Table of outward shift of the neighbours and defect formation energy for point defects in crystals that contain yttrium

The following table holds the outward shift of the neighbours and defect formation energy of 10 point defects in crystals that contain yttrium. Each value was obtained from a PBEsol calculation in Quantum ESPRESSO.

| crystal | crystal structure | defect | mean outward shift of neighbours (Å) | defect formation energy (eV) |
|---|---|---|---|---|
| YRh2 | cubic Laves | Rh-on-Y antisite, cell of 24 atoms | -0.071 | 0.6 |
| YScAl2N4 | P2/m | Al-on-Sc antisite, cell of 32 atoms | -0.072 | 2.0 |
| YSc2Al3N6 | C2/m | N vacancy (site 2 of 2), cell of 35 atoms | 0.059 | 3.7 |
| Y2SiGeO7 | Cm | Y vacancy, cell of 32 atoms | 0.430 | 14.9 |
| YSc2GaN4 | Pmmm | Sc vacancy, cell of 31 atoms | 0.143 | 9.1 |
| Y3Sc2GaN6 | P3m1 | Sc-on-Y antisite (site 3 of 3), cell of 36 atoms | -0.070 | -0.4 |
| Y2TaNbO8 | P2 | Y vacancy (site 1 of 2), cell of 23 atoms | 0.164 | 14.9 |
| YScIn2N4 | Pmmm | In vacancy, cell of 31 atoms | 0.145 | 4.0 |
| LaYO3 | P3m1 | O vacancy (4-fold site), cell of 29 atoms | 0.003 | 6.7 |
| Y2InN3 | P-3m1 | Y-on-In antisite, cell of 24 atoms | 0.009 | -3.7 |

The outward shift of the neighbours is largest for the Y vacancy in Y2SiGeO7 (0.430 Å). It is smallest for the Al-on-Sc antisite in YScAl2N4 (-0.072 Å). Where the outward shift of the neighbours is larger, the defect formation energy is usually higher too. The tendency does not hold for the Y-on-In antisite in Y2InN3 and the Al-on-Sc antisite in YScAl2N4. Although the outward shift of the neighbours is larger for the Y-on-In antisite in Y2InN3, at 0.009 Å compared with -0.072 Å, its defect formation energy of -3.7 eV is lower than the 2.0 eV of the Al-on-Sc antisite in YScAl2N4.

All defects considered here carry no charge. Their energies are given for exchange of atoms with the pure elements.